# Results for crystals that contain silicon (minimum direct gaps)

What follows are calculated minimum direct gaps for 9 crystals that contain silicon. I did the calculations in GPAW 26.7.0 at the LDA level. The structures themselves come from an earlier relaxation with PBE. Keep in mind that the mean atomic mass is not a computed result. It is fixed by the composition.

| crystal | structure | mean atomic mass (u) | minimum direct gap (eV) |
|---|---|---|---|
| SiC3 | R3m | 16.03 | 3.1 |
| SiO2 | P6_222 | 20.03 | 5.5 |
| SiO2 | C2 | 20.03 | 5.6 |
| SiO2 | Pna2_1 | 20.03 | 5.5 |
| MgSi2SnO7 | C2 | 28.29 | 3.2 |
| SiGe5N8 | I-4 | 35.95 | 2.0 |
| Si14GeSn | P-42m | 36.53 | 0.2 |
| Hf3Si3N8 | Pm | 52.27 | 2.0 |
| Si5Ge6Sn | Pm | 57.91 | 0.2 |

As far as I can see, minimum direct gap tends to drop as mean atomic mass rises in this set. One case that goes against this is SiO2 (P6_222) and SiC3: SiO2 (P6_222) has the higher mean atomic mass of the two (20.03 u against 16.03 u), yet its minimum direct gap of 5.5 eV is larger than the 3.1 eV of SiC3. Among the 4 crystals that contain oxygen, the mean minimum direct gap is 5.0 eV, compared with 1.5 eV for the remaining ones.